**Results for crystals that contain cadmium: band gaps**

Calculated values of band gaps follow for 9 crystals that contain cadmium. Method: optB88-vdW. Program: VASP. Relaxation of the structures was done first, with r2SCAN. The column of mean atomic mass needs no calculation, only the formula.

| crystal | structure | mean atomic mass (u) | band gap (eV) |
|---|---|---|---|
| CdSe | zinc blende | 96 | 0.415 |
| Mg2CdSe2S | Cmc2_1 | 59 | 2.087 |
| CdS | zinc blende | 72 | 0.970 |
| Cd2Pb2TeS3 | R3m | 108 | 0.639 |
| Mg2CdWO6 | Imm2 | 44 | 1.746 |
| SrCaCd4Sb4 | C2/m | 106 | 0.000 |
| Cd5TeSeS3 | R3m | 86 | 0.000 |
| Mg2CdWSe6 | Imm2 | 82 | 0.221 |
| Cd3SeS2 | Imm2 | 80 | 0.716 |

Among the crystals, the 3 that contain magnesium average 1.351 eV in band gap. The others average 0.457 eV. Crystals with a larger band gap mostly have a lower mean atomic mass. Not every pair follows the tendency. Cd2Pb2TeS3 has a larger band gap than Cd5TeSeS3 (0.639 eV and 0.000 eV), but its mean atomic mass is higher (108 u and 86 u).